**Calculated Debye temperature, Young's modulus and volume per atom of crystals of three elements**

Listed are 18 crystals of three elements together with their Debye temperature, Young's modulus and volume per atom. The values were calculated in tblite with GFN1-xTB.

```
crystal    structure  elastic Debye temperature (K)  Young's modulus (GPa)  volume per atom (Å³)
TiSi5N8         R-3m                        1011.28                 395.66                  8.93
Ti4C3N         Pm-3m                         799.60                 349.96                  9.66
Ti2VC3          Immm                         766.39                 330.93                  9.21
B5As2P3          R3m                         820.21                 313.04                 12.40
Ti3CN2          Immm                         735.85                 305.45                  9.42
Co3PdSi4          R3                         415.39                 147.85                 12.28
Si10GeSn          Cm                         449.81                 108.38                 22.83
Si4GeSn         C222                         368.32                  93.31                 23.77
Al3As2P           Cc                         367.58                  82.74                 21.49
Al3As2P       P6_3mc                         362.91                  80.89                 21.50
Al5As4P           Cm                         345.97                  78.45                 21.58
Al6As5P           Cm                         339.34                  76.80                 21.58
AlGa2As3        C222                         288.81                  74.08                 23.20
Al4GaAs5         I-4                         309.57                  73.96                 22.13
Si3Ge4Sn3         Cm                         275.09                  73.76                 25.85
AlIn3P4        P-4m2                         287.12                  69.26                 25.07
SiGe2Sn3        P3m1                         224.76                  59.79                 28.02
TaSi3Ge4       P-43m                         229.27                  52.32                 22.91
```

For most pairs of crystals in the table, the one with the higher Young's modulus has the smaller volume per atom. One departure from this pattern concerns Si4GeSn and Al6As5P. The Young's modulus of Si4GeSn is higher (93.31 GPa against 76.80 GPa), while its volume per atom is larger (23.77 Å³ against 21.58 Å³). The largest volume per atom in the table belongs to SiGe2Sn3 (28.02 Å³), the smallest to TiSi5N8 (8.93 Å³). Separating the 4 crystals that contain titanium from the others gives mean volume per atom values of 9.30 Å³ and 21.76 Å³ respectively.